For this numerical experiment the density of states near the Fermi level, mean nearest-neighbour distance and formation energy of 15 crystals of space group Pm were calculated with PW91, using SIESTA 5.4.2, and the results are collected in the following table. No calculation was needed for the mean atomic mass, which is obtained directly from the chemical formula.

```
crystal	DOS within 0.2 eV of the Fermi level (states/eV per atom)	mean nearest-neighbour distance (Å)	mean atomic mass (u)	formation energy (eV/atom)
CoNi2IrSi4	0.36	2.32	60.11	-0.5300
NiPt3Si3Ge	0.30	2.41	100.10	-0.5248
CoNi2PtSi4	0.28	2.32	60.47	-0.5238
NiPd2PtSi4	0.28	2.41	72.37	-0.5039
TiPd2IrSi4	0.30	2.50	70.66	-0.4599
ZrCoNi2Si4	0.49	2.35	47.49	-0.4445
TiNi2IrSi4	0.32	2.40	58.73	-0.4366
NiRu3Si3Ge	0.42	2.41	64.85	-0.4263
Ni2Ru2Si3Ge	0.37	2.39	59.55	-0.4222
Ni2Pd2Si3Ge	0.32	2.37	60.89	-0.4192
TiCo2IrSi4	0.73	2.42	58.79	-0.3927
Co3NiSi3Ge	0.46	2.30	49.05	-0.3925
Ni2Pd2SiGe3	0.35	2.40	72.03	-0.3420
Nb2PtIrMo4	1.16	2.58	119.61	-0.2148
Cu2Ag3AuSn2	0.28	2.80	110.64	0.0461
```

As a rule, though not without exceptions, the crystals with a higher mean atomic mass are also those with a larger mean nearest-neighbour distance. Not all crystals follow the trend, as Ni2Pd2SiGe3 and TiCo2IrSi4 show. The mean atomic mass is higher for Ni2Pd2SiGe3 (72.03 u versus 58.79 u), but the mean nearest-neighbour distance of Ni2Pd2SiGe3, 2.40 Å, is smaller than that of TiCo2IrSi4, 2.42 Å. Within the table, Cu2Ag3AuSn2 has the largest mean nearest-neighbour distance, at 2.80 Å, while Co3NiSi3Ge has the smallest, at 2.30 Å.